Crystals of space group P-3m1: refractive index at 589 nm, elastic constant C13 and effective hole mass

This screening covers 6 crystals of space group P-3m1. For each crystal, the refractive index at 589 nm, elastic constant C13 and effective hole mass were computed at the PBEsol level using VASP. Whether every crystal listed here can be made is not shown by these calculations. Some are known only on paper.

```
crystal	refractive index at 589 nm	C13 (GPa)	hole mass (mₑ)
Y2Se3	3.7	53.0	0.26
CaAg2S2	3.0	49.3	0.36
Mg4ZnCdO6	2.1	88.9	1.23
Mg4ZnSnO6	1.9	80.2	1.46
LaScAl2O6	2.1	154.4	1.66
LaYAl2O6	2.1	146.2	1.69
```

The refractive index at 589 nm generally decreases with increasing effective hole mass. This holds for most, though not necessarily all, of the crystals. An example against the trend is LaYAl2O6. Its effective hole mass of 1.69 mₑ exceeds the 1.46 mₑ of Mg4ZnSnO6. Its refractive index at 589 nm of 2.1 is nonetheless higher than that of Mg4ZnSnO6, which is 1.9.